**Poisson's ratio and heat capacity at 300 K of crystals that contain sodium**

The table below holds Poisson's ratio and heat capacity at 300 K for 10 crystals that contain sodium. All values were calculated with PBEsol using Quantum ESPRESSO 7.5.

| crystal | Poisson's ratio | isobaric heat capacity at 300 K (J/(K·mol of atoms)) |
|---|---|---|
| Na2CdPb (F-43m) | 0.286 | 25.8 |
| KNa3Cl4 (Pm-3m) | 0.263 | 25.8 |
| KNaSe (half-Heusler) | 0.331 | 25.2 |
| NaMgAs (P4/nmm) | 0.250 | 24.2 |
| Na3ScIn2S6 (C2/m) | 0.255 | 23.8 |
| Cs2NaScF6 (Fm-3m) | 0.274 | 23.6 |
| NaLi3S2 (Pn-3m) | 0.273 | 22.8 |
| Na2LiRh3O6 (C2/m) | 0.283 | 20.0 |
| NaNbO2 (P6_3/mmc) | 0.248 | 19.6 |
| NaHF2 (R-3m) | 0.355 | 17.7 |

Range of Poisson's ratio: from 0.248 for NaNbO2 to 0.355 for NaHF2. The table gives no clear link between Poisson's ratio and heat capacity at 300 K. Poisson's ratio is almost the same for Na2CdPb and Na2LiRh3O6, 0.286 and 0.283. Heat capacity at 300 K differs clearly: 25.8 J/(K·mol of atoms) and 20.0 J/(K·mol of atoms).